# Data set on crystals of three elements, with volume per atom, elastic constant C11 and minimum direct gap

The values below were calculated, not measured. They cover volume per atom, elastic constant C11 and minimum direct gap for 10 crystals of three elements and were obtained with LDA in SIESTA.

```
crystal          volume per atom (Å³)  C11 (GPa)  minimum direct gap (eV)
MgCdS2 (I-42d)                  22.88         81                      2.3
NaLi5As2 (P3m1)                 16.62         89                      1.4
Zn3CdO4 (P-43m)                 12.38        168                      0.5
Al3As2P (I-4m2)                 21.72        146                      1.7
Mg2BrCl3 (P3m1)                 21.93         74                      4.6
GaAgTe2 (I-42d)                 29.17         75                      0.3
BeCd2Se3 (P3m1)                 23.31         83                      1.0
MgCdTe2 (I-42d)                 32.44         53                      1.6
SnPbO2 (P4mm)                   17.90         96                      1.6
CuAgBr2 (P3m1)                  24.10         52                      0.7
```

On the whole, a larger volume per atom went with a lower elastic constant C11 in this table. The comparison of Al3As2P with NaLi5As2 ran the other way. With 21.72 Å³ against 16.62 Å³, Al3As2P had the larger volume per atom, yet its elastic constant C11 of 146 GPa was higher than the 89 GPa of NaLi5As2.

Likewise, BeCd2Se3 had a larger volume per atom than Mg2BrCl3 (23.31 Å³ against 21.93 Å³), while the elastic constant C11 of BeCd2Se3 (83 GPa) was higher than that of Mg2BrCl3 (74 GPa). The highest elastic constant C11 was found for Zn3CdO4, at 168 GPa. The lowest elastic constant C11 was that of CuAgBr2, at 52 GPa. Although Al3As2P and Mg2BrCl3 were close in volume per atom (21.72 Å³, 21.93 Å³), their elastic constant C11 was not: 146 GPa for Al3As2P, 74 GPa for Mg2BrCl3.